For 14 point defects in crystals that contain tin, the distance to the site's neighbours and density of states near the Fermi level were calculated with PBE+D3(BJ), using the unnamed plane-wave code. The results are given in the table below.

\begin{tabular}{lrrrr}
\hline
crystal & crystal structure & defect & mean distance to neighbours (Å) & DOS within 0.4 eV of the Fermi level (states/eV per atom) \\
\hline
ZrTi2SnTe8 & P2/m & In-doped, cell of 48 atoms & 2.96 & 0.512 \\
NbSnTe4 & P2/m & Bi-doped, cell of 24 atoms & 3.07 & 0.507 \\
VSnS4 & P2/m & Sb-doped, cell of 24 atoms & 2.57 & 0.494 \\
NbSnSeS3 & P3m1 & Ta-doped, cell of 24 atoms & 2.50 & 0.368 \\
ReSnS4 & P-6m2 & Se-doped, cell of 24 atoms & 2.58 & 0.348 \\
NbSn2Se2S4 & P3m1 & As-doped, cell of 36 atoms & 2.70 & 0.297 \\
TaSnSe4 & P-3m1 & 25\% As & 2.60 & 0.287 \\
Sn4Te3Se2S3 & Pm & Br-doped, cell of 24 atoms & 2.94 & 0.282 \\
Sn2TeSeS2 & P3m1 & As-doped, cell of 36 atoms & 2.69 & 0.265 \\
PtSnSe3S & P3m1 & As-doped, cell of 24 atoms & 2.51 & 0.254 \\
Pt3SnSe6S2 & P3m1 & As-doped, cell of 48 atoms & 2.52 & 0.212 \\
TiSnS4 & P2/m & Hf-doped, cell of 24 atoms & 2.55 & 0.164 \\
Sn2PbO3 & P2\_1/m & Bi-doped, cell of 24 atoms & 2.27 & 0.087 \\
SnO & P4/nmm & F-doped, cell of 32 atoms & 2.40 & 0.069 \\
\hline
\end{tabular}

The table shows a tendency for the density of states near the Fermi level to be higher in crystals whose distance to the site's neighbours is larger. The tendency does not hold for every pair. For Br-doped Sn4Te3Se2S3, the distance to the site's neighbours is larger than for Sb-doped VSnS4 (2.94 Å and 2.57 Å), but the density of states near the Fermi level is lower (0.282 states/eV per atom and 0.494 states/eV per atom).

The tendency is also not followed by As-doped Sn2TeSeS2 relative to Ta-doped NbSnSeS3. At 2.69 Å, the distance to the site's neighbours of As-doped Sn2TeSeS2 is larger than that of Ta-doped NbSnSeS3 (2.50 Å), whereas the density of states near the Fermi level of As-doped Sn2TeSeS2, at 0.265 states/eV per atom, is lower than that of Ta-doped NbSnSeS3, at 0.368 states/eV per atom. The largest distance to the site's neighbours in the table belongs to Bi-doped NbSnTe4, at 3.07 Å, and the smallest to Bi-doped Sn2PbO3, at 2.27 Å.